### Films that contain phosphorus: electron affinity and ionisation energy

Values for electron affinity and ionisation energy of 10 films that contain phosphorus come from PBEsol calculations run in Quantum ESPRESSO 7.5.

```
crystal             crystal structure                   film  electron affinity (eV)  ionisation energy (eV)
Ga2InAs2P(11-20)                 P3m1                  8.1 Å                   4.011                     5.1
AlGa3InP5(11-20)                  R3m                  5.9 Å                   5.022                     5.4
Al2GaInSb2P2(010)                  Cm                  8.3 Å                   3.873                     4.7
SrLi4P2(10-10)                   R-3m                  6.1 Å                   2.888                     3.0
B2PN(11-20)                         –  7 Å, P at the surface                   4.932                     5.0
In4CdP4Se(11-20)                  R3m                  8.4 Å                   4.104                     5.3
Al2BP3(100)                     I-4m2                  7.2 Å                   4.938                     5.1
Al2GaAsP2(11-20)                 P3m1                  3.9 Å                   3.821                     5.8
Al3Ga2As3P2(11-20)                R3m                  4.0 Å                   3.811                     5.6
Sb2PClO(100)                   P4/nmm                  7.8 Å                   4.263                     4.8
```

There is no clear relation between the electron affinity and the ionisation energy in this table. AlGa3InP5(11-20) has the largest electron affinity (5.022 eV), SrLi4P2(10-10) the smallest (2.888 eV).